The 8 crystals that contain caesium in the table are listed with their mean nearest-neighbour distance, band gap and density. These were obtained from calculations with PBEsol in Quantum ESPRESSO.

| crystal | structure | mean nearest-neighbour distance (Å) | band gap (eV) | density (g/cm³) |
|---|---|---|---|---|
| Cs2Pd2PtSe4 | Fmmm | 2.75 | 1.0 | 6.5 |
| Cs2ZnSnI6 | P4/m | 3.08 | 0.5 | 4.9 |
| CsSnP | P6_3mc | 2.90 | 0.6 | 4.8 |
| Cs3NbO8 | I-42m | 1.89 | 2.9 | 4.7 |
| Cs3AuSe | P6_3/mmc | 3.48 | 1.8 | 4.3 |
| Cs4ClF3 | Pm-3m | 3.15 | 4.9 | 4.2 |
| CsSbF6 | R-3 | 2.06 | 5.1 | 4.1 |
| Cs2LiYCl6 | Fm-3m | 2.79 | 4.8 | 3.4 |

Highest value of density: Cs2Pd2PtSe4, 6.5 g/cm³. Lowest value: Cs2LiYCl6, 3.4 g/cm³. Crystals with a larger band gap mostly have a lower density. Compare Cs2Pd2PtSe4 with Cs2ZnSnI6: the band gap is 1.0 eV and 0.5 eV, so Cs2Pd2PtSe4 has the larger band gap. The density of Cs2Pd2PtSe4 (6.5 g/cm³) is nevertheless higher than that of Cs2ZnSnI6 (4.9 g/cm³).